Listed are 11 crystals of two elements with their density and volume per atom, as calculated with PET-OMAD-S in UPET 0.3.1. The mean atomic mass follows directly from the composition and is not a result of the calculations.

| crystal | density (g/cm³) | mean atomic mass (u) | volume per atom (Å³) |
|---|---|---|---|
| CaLi3 (Cu3Au type) | 0.966 | 15 | 26.16 |
| Al3Ag (Cu3Au type) | 4.797 | 47 | 16.34 |
| LaF3 (Pnma) | 5.381 | 49 | 15.11 |
| Sr2Hg (I4/mmm) | 5.609 | 125 | 37.09 |
| FeSi (CsCl type) | 6.830 | 42 | 10.20 |
| ZnTe (NiAs type) | 6.981 | 96 | 22.95 |
| TiSb2 (I4/mcm) | 7.664 | 97 | 21.04 |
| CaHg (CsCl type) | 7.773 | 120 | 25.71 |
| MoN (rock salt) | 9.227 | 55 | 9.89 |
| WMo4 (R-3m) | 11.906 | 114 | 15.83 |
| Ru2W (cubic Laves) | 14.725 | 129 | 14.51 |

- The density broadly follows the mean atomic mass: crystals whose mean atomic mass is higher mostly have a higher density.
- Although the mean atomic mass of Sr2Hg is higher than that of MoN (125 u against 55 u), its density is lower (5.609 g/cm³ against 9.227 g/cm³).
- Although the atoms of Sr2Hg are heavier than those of MoN, each occupies 37.09 Å³ against 9.89 Å³, which makes Sr2Hg the less dense crystal.
- Of the crystals listed, Ru2W has the highest density (14.725 g/cm³) and CaLi3 the lowest density (0.966 g/cm³).